# Surface energy and density of states near the Fermi level of films that contain platinum

This table covers 15 films that contain platinum. Their surface energy and density of states near the Fermi level were calculated in GPAW 26.7.0 at the r2SCAN level.

```
crystal         crystal structure    film  surface energy (J/m²)  DOS within 0.2 eV of the Fermi level (states/eV per atom)
PtRu(11-20)               WC type   6.9 Å                   2.42                                                      1.447
NiPtRu2(110)                 Pmmm   4.3 Å                   2.00                                                      1.504
TaPt3(100)                   Pmmn   9.1 Å                   1.98                                                      0.538
PtIrSiGe(100)              Pmn2_1  10.8 Å                   1.81                                                      0.344
Cu5Pt(100)                   C2/m  10.5 Å                   1.74                                                      0.356
Al3NiPt(11-20)               P3m1   8.2 Å                   1.67                                                      0.342
Al2Pt(110)           antifluorite   8.3 Å                   1.47                                                      0.404
TiPtGe2(010)               Pmc2_1  19.3 Å                   1.41                                                      0.550
Pt2SiGe(100)               Pmn2_1   7.3 Å                   1.39                                                      0.405
PtGe(001)                    Pnma  12.1 Å                   1.24                                                      0.311
TiPtSi2(100)               Pmn2_1   4.0 Å                   1.19                                                      0.511
HgPt3(111)             Cu3Au type  11.6 Å                   1.15                                                      0.959
LiLu2Pt(110)              Heusler   4.8 Å                   1.11                                                      1.075
PdPtAs4(001)               P2_1/c   9.0 Å                   1.05                                                      0.435
PtSn(10-10)             NiAs type  14.3 Å                   1.02                                                      0.412
```

Comparing density of states near the Fermi level with surface energy across the table reveals no clear pattern. Of all entries, NiPtRu2(110) has the highest density of states near the Fermi level, at 1.504 states/eV per atom, and PtGe(001) the lowest, at 0.311 states/eV per atom.